**Calculated formation energy, net spin moment per atom and volume per atom for crystals that contain niobium**

The values in this table were calculated, not taken from elsewhere: formation energy, net spin moment per atom and volume per atom for 6 crystals that contain niobium, from PBE runs in VASP. I took the mean atomic mass directly from the formula, as it did not come out of the calculations.

| crystal | structure | formation energy (eV/atom) | mean atomic mass (u) | net moment per atom (μB) | volume per atom (Å³) |
|---|---|---|---|---|---|
| Nb6Zn6Co | R-3m | -0.100 | 77.59 | 0.13 | 15.59 |
| NbCrO4 | I-4m2 | -2.364 | 34.82 | 0.50 | 12.21 |
| NbMnO4 | I-4m2 | -2.232 | 35.31 | 0.66 | 12.35 |
| Zr2NbCo | I-42m | -0.122 | 83.57 | 0.00 | 18.45 |
| NbV4Cu4P4 | I4/m | -0.469 | 51.90 | 0.00 | 12.84 |
| Nb8ZnCo3 | C222 | -0.088 | 82.12 | 0.00 | 16.06 |

There was a general tendency for a higher mean atomic mass to go with a smaller net spin moment per atom. One exception was Nb6Zn6Co: its mean atomic mass was higher than that of NbV4Cu4P4 (77.59 u against 51.90 u), yet its net spin moment per atom was larger (0.13 μB against 0.00 μB). The 3 crystals that contain cobalt had a mean net spin moment per atom of 0.04 μB, against 0.39 μB for the rest.